The following table covers 11 films with (010) faces. The electron affinity, minimum direct gap and ionisation energy given there were calculated in GPAW 26.7.0 with LDA. For the structures themselves, I relied on an earlier relaxation with PBEsol.

| crystal | crystal structure | film | electron affinity (eV) | minimum direct gap (eV) | ionisation energy (eV) |
|---|---|---|---|---|---|
| TiO2(010) | Pbca | 4.6 Å | 5.2 | 3.29 | 8.41 |
| SrF2(010) | Pnma | 7.5 Å | 1.5 | 6.18 | 7.65 |
| PbCl2(010) | Pnma | 9.0 Å | 3.6 | 3.34 | 6.95 |
| ZnBe2CdTe3Se(010) | Cm | 6.2 Å | 3.9 | 1.95 | 5.73 |
| Al5As2P3(010) | Imm2 | 9.8 Å | 4.8 | 1.19 | 5.68 |
| Ga3AsP2(010) | Cm | 17.5 Å | 4.4 | 1.21 | 5.32 |
| AlGa2As2P(010) | Imm2 | 11.9 Å | 4.3 | 1.49 | 5.25 |
| HfO2(010) | P2_12_12 | 5.1 Å | 2.2 | 3.03 | 5.21 |
| Bi4Te3S3(010) | Cm | 8.4 Å | 4.0 | 0.95 | 4.84 |
| In2SbAs(010) | Cm | 13.4 Å | 4.2 | 0.50 | 4.75 |
| ScAlN2(010) | Pmmn | 4.4 Å | 2.8 | 1.43 | 4.19 |

At 8.41 eV, the ionisation energy of TiO2(010) is the highest in the table. That of ScAlN2(010), at 4.19 eV, is the lowest. There is a general tendency for the ionisation energy to be higher where the minimum direct gap is larger. For HfO2(010) and Al5As2P3(010) the tendency is reversed. The minimum direct gap is 3.03 eV for HfO2(010) and 1.19 eV for Al5As2P3(010), while the ionisation energy is 5.21 eV and 5.68 eV, so that the ionisation energy of HfO2(010) is lower despite its larger minimum direct gap.